Listed here are 15 crystals that contain phosphorus together with their band gaps. The values were computed with HSE06 in the unnamed code. The structures used were those relaxed previously with r2SCAN, a separate method. Unlike the other columns, the mean atomic mass was not calculated but derived from the formula.

```
crystal,structure,mean atomic mass (u),band gap (eV)
In2PN,R3m,68.7,0.00
BP,rock salt,20.9,0.00
Ga6Sb3As2P,P31m,80.4,0.00
CdSnAsP,I2_12_12_1,84.3,0.70
Al5AsP3N,R3m,31.7,0.71
In2AsP,P3m1,83.9,0.76
In6SbAsP4,C222,84.1,0.78
In3AsP2,I-4m2,80.2,1.01
Ga3SbAsP,Imm2,72.8,1.07
B5SbAs3P,R3m,43.2,1.12
In4AsP3,P-43m,78.4,1.13
Mg2Ge2Sb3P,C2,73.8,1.17
InP,zinc blende,72.9,1.40
Al2InAsP2,Imm2,50.9,2.00
Al2CuPSe2,I-4m2,51.1,2.06
```

In this table the band gap and the mean atomic mass show no clear relation. CdSnAsP and Al5AsP3N have nearly the same band gap (0.70 eV and 0.71 eV) but clearly different values of mean atomic mass (84.3 u and 31.7 u).